Computed maximum zone-centre phonon frequency without LO shift, volume per atom and minimum optical phonon frequency of crystals of two elements

The table lists maximum zone-centre phonon frequency without LO shift, volume per atom and minimum optical phonon frequency for 13 crystals of two elements. All values were calculated with PBE in GPAW.

| crystal | structure | max. phonon at Γ, no LO shift (cm⁻¹) | volume per atom (Å³) | min. optical phonon at Γ (cm⁻¹) |
|---|---|---|---|---|
| AlCu | Pmmn | 332 | 13.77 | 112.15 |
| Li3Ga | Fm-3m | 374 | 16.25 | 199.13 |
| SiGe7 | Pmm2 | 372 | 23.47 | 71.96 |
| TiMo3 | Pm-3n | 279 | 16.00 | 119.10 |
| InP | wurtzite | 314 | 26.28 | 52.71 |
| LaBi3 | Cu3Au type | 94 | 31.71 | 67.54 |
| In2Te3 | Imm2 | 175 | 37.84 | 21.26 |
| V2Ni | antifluorite | 228 | 14.58 | 216.16 |
| GeO2 | rutile | 803 | 9.77 | 147.05 |
| TiSi2 | fluorite | 293 | 17.57 | 188.73 |
| AlN | wurtzite | 706 | 10.72 | 235.01 |
| Zn2Pb | cubic Laves | 159 | 20.90 | 52.17 |
| FeCu3 | Cu3Au type | 240 | 12.24 | 152.19 |

For the volume per atom, GeO2 marks the low end of the table and In2Te3 the high end. As a tendency, a larger volume per atom goes with a lower minimum optical phonon frequency.

The tendency does not hold for V2Ni and GeO2. V2Ni has a larger volume per atom (14.58 Å³ vs. 9.77 Å³). Its minimum optical phonon frequency is nonetheless higher (216.16 cm⁻¹ vs. 147.05 cm⁻¹). TiSi2 likewise runs against the tendency when compared with AlCu. The volume per atom of TiSi2 is 17.57 Å³, which is larger than the 13.77 Å³ of AlCu. Its minimum optical phonon frequency, however, is 188.73 cm⁻¹ and thus higher than 112.15 cm⁻¹. Calculations with PBE usually overestimate volumes slightly. As a result, they underestimate densities slightly.